I have now computed Debye temperature and mean nearest-neighbour distance for 17 crystals that contain silver with MACE-MPA-0, running MACE 0.3.16, and the results are collected in the following table. Mean atomic masses follow from the formulas alone. They are not output of the calculations.

```
crystal             mean atomic mass (u)  elastic Debye temperature (K)  mean nearest-neighbour distance (Å)
Mg3Ag (Immm)                       45.20                          252.3                               2.8588
KAg2PS4 (I-42m)                    51.76                          208.8                               2.3406
AgPbBO4 (I-4)                      55.70                          204.5                               1.6979
LiTa2AgO6 (R32)                    57.27                          460.9                               2.0515
InAgSnO4 (Pmc2_1)                  57.91                          233.9                               2.1454
Ba2NaCu2AgO4 (P-1)                 59.66                          200.4                               2.0693
TiCo2Ag (P4/mmm)                   68.40                          417.3                               2.6054
Ga2FeAg (Amm2)                     75.79                          230.3                               2.6031
Co3Ag2Ru (P3m1)                    82.27                          338.3                               2.5403
ErNi4Ag (F-43m)                    84.98                          349.4                               2.5918
LiAg2Sn (Pm-3m)                    85.35                          180.3                               2.7773
Cu2AgSn (Pmm2)                     88.42                          220.3                               2.7587
Ga2Ag2TeSe3 (Fmm2)                 89.96                          174.4                               2.5512
Zn2AlAgTe4 (I-42m)                 97.00                          191.7                               2.6851
Cu2Ag10Sn3Sb (Pm)                 105.23                          165.7                               2.9006
InAg6Sn (P4/mmm)                  110.09                          166.8                               2.9982
Ag2Hg4Pd3 (Fmm2)                  148.60                          156.2                               2.8612
```

As far as I can see, the mean atomic mass tends to run against the Debye temperature: where the Debye temperature is higher, the mean atomic mass is usually lower. I note an exception in ErNi4Ag compared with AgPbBO4: its Debye temperature is higher (349.4 K versus 204.5 K), while its mean atomic mass is higher (84.98 u versus 55.70 u). Among these results, Ag2Hg4Pd3 has the lowest Debye temperature (156.2 K) and LiTa2AgO6 the highest Debye temperature (460.9 K).